# The lattice parameter b and formation energy of selected crystals of space group P2/m that contain sulfur, as calculated

The data set covers 10 crystals of space group P2/m that contain sulfur. For each of them the lattice parameter b and formation energy were calculated in VASP 6.6.1 with LDA, and the results are listed in the table.

| crystal | b (Å) | formation energy (eV/atom) |
|---|---|---|
| Bi4Te3S3 | 4.16 | −0.29 |
| PtSnS4 | 3.61 | −0.56 |
| TiSnSe2S2 | 3.54 | −0.79 |
| HfV2WS8 | 3.22 | −1.00 |
| HfV2MoS8 | 3.22 | −1.02 |
| HfNbV2S8 | 3.26 | −1.11 |
| HfV2RuS8 | 3.33 | −0.98 |
| Bi4Se3S3 | 4.05 | −0.40 |
| Sb4Te3S3 | 4.07 | −0.19 |
| InCdS2Cl | 3.66 | −0.65 |

The formation energy ranges from −1.11 eV/atom for HfNbV2S8 up to −0.19 eV/atom for Sb4Te3S3. Across the table, crystals with a larger lattice parameter b tend to have a higher formation energy as well, although the trend is not strict. An example that runs the other way is HfNbV2S8, whose lattice parameter b of 3.26 Å is larger than the 3.22 Å of HfV2WS8, while its formation energy, −1.11 eV/atom, is lower than the −1.00 eV/atom found for HfV2WS8.